### Net spin moment per atom, mean nearest-neighbour distance, density and band gap for a set of crystals that contain oxygen

Listed here are the net spin moment per atom, mean nearest-neighbour distance, density and band gap of 10 crystals that contain oxygen. All values were obtained from r2SCAN calculations run in the unnamed plane-wave code.

| crystal | net moment per atom (μB) | mean nearest-neighbour distance (Å) | density (g/cm³) | band gap (eV) |
|---|---|---|---|---|
| FePbO2 (P4/mmm) | 0.973 | 2.415 | 8.693 | 0.00 |
| PaBaO3 (cubic perovskite) | 0.200 | 2.431 | 7.638 | 0.16 |
| Ba2TiRuO6 (P4/mmm) | 0.203 | 2.145 | 6.785 | 0.00 |
| SrLaFe2O5 (P4/mmm) | 0.968 | 2.124 | 5.921 | 0.00 |
| Li2CuWMoO8 (P1) | 0.077 | 1.856 | 5.819 | 0.99 |
| Sr2TiFeO6 (Fm-3m) | 0.400 | 2.089 | 5.364 | 0.00 |
| Cr2CoO4 (spinel) | 1.286 | 1.980 | 5.184 | 1.63 |
| LiFeAsO4 (Pnma) | 0.571 | 1.802 | 4.312 | 0.74 |
| KTi2FeO6 (P4/mmm) | 0.500 | 2.054 | 4.233 | 0.00 |
| Be3CoO4 (I-42m) | 0.375 | 1.694 | 3.919 | 1.73 |

A mean band gap of 0.15 eV is obtained for the 5 crystals that contain iron, compared with 0.90 eV for the others. A larger band gap mostly goes together with a smaller mean nearest-neighbour distance in this table. A counterexample is given by PaBaO3 and SrLaFe2O5. Although PaBaO3 has the larger band gap (0.16 eV against 0.00 eV), a larger mean nearest-neighbour distance is obtained for it (2.431 Å against 2.124 Å).